The table lists the elastic constant C13, elastic constant C12 and transverse speed of sound of 12 crystals that contain aluminium, calculated with MACE-MPA-0 in MACE. Some of these crystals exist only on paper, and calculations like these cannot tell which ones can be made.

\begin{tabular}{lrrrr}
\hline
crystal & structure & C13 (GPa) & C12 (GPa) & transverse speed of sound (km/s) \\
\hline
Al3InO6 & R-3 & 111 & 154 & 4.53 \\
TiAlCN & R3m & 84 & 148 & 5.07 \\
NbAl5Ni2 & I4/mmm & 108 & 78 & 4.24 \\
AlFe6Ge2 & P-62m & 122 & 141 & 2.16 \\
AlB2 & P6/mmm & 150 & 193 & 4.70 \\
Al3Ga2InAs6 & P31m & 35 & 55 & 2.60 \\
Al2CuRu3 & P4/mmm & 157 & 148 & 3.50 \\
Hf3V2Al3 & P6\_3/mcm & 72 & 141 & 2.21 \\
AlB2AsP2 & P3m1 & 60 & 56 & 3.83 \\
Al3NiAg & R3m & 69 & 78 & 2.44 \\
HfTi3Al2C2 & P3m1 & 73 & 90 & 3.85 \\
AlGa3Ag4O8 & P-3m1 & 68 & 85 & 2.96 \\
\hline
\end{tabular}

In this set, the elastic constant C12 is highest for AlB2 (193 GPa) and lowest for Al3Ga2InAs6 (55 GPa). On the whole, entries whose elastic constant C12 is higher also show a higher elastic constant C13. Despite an elastic constant C12 of 141 GPa, higher than the 78 GPa of NbAl5Ni2, Hf3V2Al3 has an elastic constant C13 of 72 GPa, which is lower than the 108 GPa of NbAl5Ni2.